This table gives maximum atomic spin moments for 6 crystals of space group C2/m. None of these values are measured. They come from LDA+U calculations carried out in GPAW. Before these calculations, the structures were relaxed with a different method, PBEsol. The mean atomic mass in the table is not a result of the calculations. It follows directly from the formula.

```
crystal	max. spin moment of an atom (μB)	mean atomic mass (u)
LiCrO2	2.8	23
NaVO2	1.8	26
FeCuO2	4.1	38
Li2FeO3	3.6	20
Li3Al2NiO6	1.0	19
Li3TiAl2O6	0.7	18
```

The maximum atomic spin moment and the mean atomic mass tend to go together in this table: a larger maximum atomic spin moment usually comes with a higher mean atomic mass. The trend does not hold for Li2FeO3 and NaVO2. The maximum atomic spin moment is 3.6 μB for Li2FeO3 and 1.8 μB for NaVO2, while the mean atomic mass is 20 u and 26 u respectively, so the mean atomic mass of Li2FeO3 is lower. The maximum atomic spin moment ranges from 0.7 μB for Li3TiAl2O6 to 4.1 μB for FeCuO2.